Each row of the table is one of 13 crystals that contain tin. The columns give the elastic constant C33, longitudinal speed of sound and Poisson's ratio. These are results of PBE calculations in VASP 6.6.1.

| crystal | structure | C33 (GPa) | longitudinal speed of sound (km/s) | Poisson's ratio |
|---|---|---|---|---|
| Tl2SnAs2S6 | P-3 | 21.3 | 2.85 | 0.29 |
| Hg2SnF6 | P-31m | 46.6 | 3.24 | 0.39 |
| SnPb2SeS2 | P3m1 | 54.1 | 3.21 | 0.28 |
| NbGe2Sn | P-4m2 | 75.1 | 3.45 | 0.45 |
| SnPb4Se5 | I4/mmm | 118.1 | 3.35 | 0.26 |
| Si7Sn | P-4m2 | 134.3 | 7.15 | 0.22 |
| CaSnSO2 | P4/mmm | 135.6 | 6.28 | 0.26 |
| ZnCdSn2O6 | R3 | 162.4 | 5.17 | 0.37 |
| ZnSnPF | P4/mmm | 182.0 | 3.83 | 0.32 |
| GeSnN2 | R-3m | 214.9 | 5.81 | 0.29 |
| Ba2TiSnO6 | P4/mmm | 264.6 | 6.52 | 0.23 |
| CuSnPF | P4/mmm | 285.1 | 4.57 | 0.28 |
| SnO2 | P4_2/mnm | 374.8 | 6.55 | 0.29 |

No crystal in the table has an elastic constant C33 above that of SnO2, which is 374.8 GPa. No crystal has one below that of Tl2SnAs2S6, which is 21.3 GPa. Crystals with a higher elastic constant C33 mostly have a higher longitudinal speed of sound as well. An exception is CuSnPF. Its elastic constant C33 of 285.1 GPa is higher than the 134.3 GPa of Si7Sn. Its longitudinal speed of sound of 4.57 km/s is lower than the 7.15 km/s of Si7Sn. Take the 3 crystals that contain sulfur. Their elastic constants C33 average 70.3 GPa. The remaining crystals average 185.8 GPa.